Table of density of states near the Fermi level and lattice parameter a for crystals of space group Fm-3m

We calculate the density of states near the Fermi level and lattice parameter a of 6 crystals of space group Fm-3m with WC, using Quantum ESPRESSO 7.5, and collect the results in the table below.

```
crystal    DOS within 0.2 eV of the Fermi level (states/eV per atom)   a (Å)
YAl3                                                           0.595  6.7843
Cs2RbAgF6                                                      0.979  9.3668
Cs2KAgF6                                                       1.034  9.1851
YAg3                                                           0.600  6.7981
Ba2TiTaO6                                                      0.212  8.0746
Cs2NaAgF6                                                      0.938  8.8390
```

As the density of states near the Fermi level rises, the lattice parameter a tends to rise too. YAl3 does not fit this tendency: its density of states near the Fermi level is higher than that of Ba2TiTaO6 (0.595 states/eV per atom against 0.212 states/eV per atom), yet its lattice parameter a is smaller, 6.7843 Å against 8.0746 Å.

Only one element changes in Cs2NaAgF6 0.938 states/eV per atom, Cs2KAgF6 1.034 states/eV per atom, Cs2RbAgF6 0.979 states/eV per atom, moving down its group, yet the density of states near the Fermi level goes up at some steps and down at others. Split the table into the 3 crystals that contain fluorine and the rest. The mean density of states near the Fermi level is 0.984 states/eV per atom in the first group and 0.469 states/eV per atom in the second. The density of states near the Fermi level is highest for Cs2KAgF6, at 1.034 states/eV per atom, and lowest for Ba2TiTaO6, at 0.212 states/eV per atom. Keep in mind that the calculations say nothing about whether each crystal can actually be made, and some exist only on paper.